Each row of the table is one of 17 crystals that contain phosphorus. The columns give the density, mean nearest-neighbour distance and density of states near the Fermi level. All entries were obtained with r2SCAN+D3(BJ) in VASP.

| crystal | structure | density (g/cm³) | mean nearest-neighbour distance (Å) | DOS within 0.2 eV of the Fermi level (states/eV per atom) |
|---|---|---|---|---|
| PbP | P4/mmm | 8.07 | 2.863 | 0.5 |
| In2PTe | Imma | 6.01 | 2.758 | 0.2 |
| TaBiP2Cl2 | P-6m2 | 6.87 | 2.725 | 0.5 |
| Al2SbP | P4/mmm | 4.37 | 2.678 | 0.5 |
| ScTaP2Cl2 | P-6m2 | 5.16 | 2.602 | 0.6 |
| WP2 | I4/mmm | 10.13 | 2.585 | 0.5 |
| MoPI | P6_3mc | 6.76 | 2.554 | 0.3 |
| SnP | R-3m | 4.65 | 2.531 | 0.0 |
| AlSb2P3 | I-4m2 | 4.06 | 2.501 | 0.2 |
| TiSiP2I2 | Pm | 4.11 | 2.452 | 0.2 |
| VP2S6 | R3 | 2.70 | 2.067 | 0.3 |
| Ga2B2PN3 | P3m1 | 4.17 | 1.875 | 0.2 |
| AlB3P2N2 | P3m1 | 2.86 | 1.841 | 0.2 |
| InB2PN2 | P3m1 | 5.34 | 1.787 | 0.1 |
| InB3PN3 | P3m1 | 3.45 | 1.770 | 0.3 |
| AlB2PN2 | P3m1 | 3.28 | 1.716 | 0.1 |
| InB3P2N2 | Cm | 3.75 | 1.673 | 0.1 |

The highest density in the table belongs to WP2, with 10.13 g/cm³. The lowest belongs to VP2S6, with 2.70 g/cm³. In most pairs of crystals, the one with the higher density also has the larger mean nearest-neighbour distance.

An exception appears with InB2PN2 and AlSb2P3. With 5.34 g/cm³, InB2PN2 has the higher density, while AlSb2P3 has 4.06 g/cm³. The mean nearest-neighbour distance of InB2PN2, 1.787 Å, is smaller than the 2.501 Å of AlSb2P3. The tendency also fails for WP2 relative to In2PTe. Here WP2 is the crystal with the higher density, 10.13 g/cm³ as opposed to 6.01 g/cm³. Its mean nearest-neighbour distance, however, is smaller than that of In2PTe, with 2.585 Å as opposed to 2.758 Å. Split the table into the 6 crystals that contain boron and the others. The mean density is 3.81 g/cm³ in the first group. It is 5.72 g/cm³ in the second. Compare TiSiP2I2 with Ga2B2PN3. Their densities nearly match, 4.11 g/cm³ against 4.17 g/cm³. Their mean nearest-neighbour distances, 2.452 Å and 1.875 Å, are clearly apart.